## Summary of elastic constant C13, maximum zone-centre phonon frequency without LO shift, mean nearest-neighbour distance and elastic constant C12 for crystals of space group P4/mmm that contain aluminium

We calculated the elastic constant C13, maximum zone-centre phonon frequency without LO shift, mean nearest-neighbour distance and elastic constant C12 of 8 crystals of space group P4/mmm that contain aluminium with PBE, using VASP, and the results are given below.

```
crystal    C13 (GPa)  max. phonon at Γ, no LO shift (cm⁻¹)  mean nearest-neighbour distance (Å)  C12 (GPa)
CaZrAl2O6     109.78                                 795.8                               1.9846     117.89
SrZrAl2O6     106.40                                 807.5                               1.9971     132.93
La2AlRuO6     119.66                                 769.5                               2.0790     167.54
ZrAlC2        114.48                                 639.1                               2.2340     123.55
AlCo2Ir       195.98                                 310.2                               2.5016     100.86
Al2CuRh       130.90                                 353.0                               2.5957     120.88
TiAlIr2       166.16                                 315.4                               2.6778     180.22
NbAl          104.97                                 303.3                               2.8251      39.76
```

The lowest maximum zone-centre phonon frequency without LO shift in the table belonged to NbAl (303.3 cm⁻¹), the highest to SrZrAl2O6 (807.5 cm⁻¹). Where the maximum zone-centre phonon frequency without LO shift was higher, the mean nearest-neighbour distance was usually smaller. SrZrAl2O6 and CaZrAl2O6 went against this. SrZrAl2O6 had the higher maximum zone-centre phonon frequency without LO shift, 807.5 cm⁻¹ against 795.8 cm⁻¹, but its mean nearest-neighbour distance, 1.9971 Å, was larger than the 1.9846 Å of CaZrAl2O6. For the crystals that contain oxygen, 3 in all, the mean maximum zone-centre phonon frequency without LO shift came to 790.9 cm⁻¹. The others averaged 384.2 cm⁻¹.